The table below lists the minimum direct gap, refractive index and formation energy of 6 crystals that contain indium, all calculated with PBE in VASP.

| crystal | minimum direct gap (eV) | long-wavelength refractive index | formation energy (eV/atom) |
|---|---|---|---|
| ScAl2InN4 (R-3m) | 2.34 | 2.78 | -0.903 |
| YAl2InN4 (P-42m) | 1.76 | 2.52 | -0.905 |
| Y2AlInN4 (I-4m2) | 1.75 | 2.91 | -0.920 |
| InF3 (ReO3 type) | 4.06 | 1.46 | -2.492 |
| Sc2GaInO6 (Cm) | 3.16 | 2.14 | -2.525 |
| Na2AlInSi4O12 (C2) | 4.34 | 1.72 | -2.562 |

Among these crystals, Y2AlInN4 has the highest refractive index, at 2.91, while InF3 has the lowest, at 1.46. The refractive index and the minimum direct gap broadly move in opposite directions: where the refractive index is higher, the minimum direct gap is usually smaller. Among the departures from this tendency is ScAl2InN4. Its refractive index of 2.78 exceeds the 2.52 of YAl2InN4, whereas its minimum direct gap (2.34 eV) is larger than the 1.76 eV found for YAl2InN4. The 3 crystals that contain nitrogen have a mean refractive index of 2.74, compared with 1.77 for the rest.